## Calculated volume per atom and density of crystals that contain gold

For 9 crystals that contain gold we list here the volume per atom and density, which were obtained from calculations with PET-MAD-S 1.6, carried out in UPET 0.3.1. The mean atomic mass is listed alongside the calculated values, although it follows simply from the composition given by the formula.

| crystal | structure | volume per atom (Å³) | mean atomic mass (u) | density (g/cm³) |
|---|---|---|---|---|
| AuPt3 | I4/mmm | 15.82 | 195.6 | 20.531 |
| AuPd3 | I4/mmm | 15.64 | 129.1 | 13.699 |
| Au4NF | I-4m2 | 16.98 | 136.8 | 13.380 |
| AgAuPdBi | R-3m | 19.34 | 155.1 | 13.317 |
| Nb3Au2 | I4/mmm | 17.79 | 134.5 | 12.556 |
| SrAuPdGe2 | I-4m2 | 20.46 | 107.3 | 8.706 |
| GaAuGeTe4 | Aem2 | 31.30 | 121.4 | 6.441 |
| AlInAu2S4 | P222_1 | 22.68 | 83.0 | 6.077 |
| Na2AuBr2Cl | P3m1 | 24.65 | 73.0 | 4.920 |

Comparing the density with the volume per atom, one finds that a higher density goes with a smaller volume per atom in most of the table. Compare AuPt3 and AuPd3. Although the density of AuPt3 is higher (20.531 g/cm³ against 13.699 g/cm³), its volume per atom (15.82 Å³) is larger than the 15.64 Å³ of AuPd3. Although AuPt3 has the larger volume per atom, it is the denser of the two, because its atoms are heavier on average: the mean atomic mass is 195.6 u for AuPt3 against 129.1 u for AuPd3. Since density is the mean atomic mass divided by the volume per atom, this difference in mass accounts for the result entirely. The volumes per atom range from 15.64 Å³ for AuPd3 up to 31.30 Å³ for GaAuGeTe4.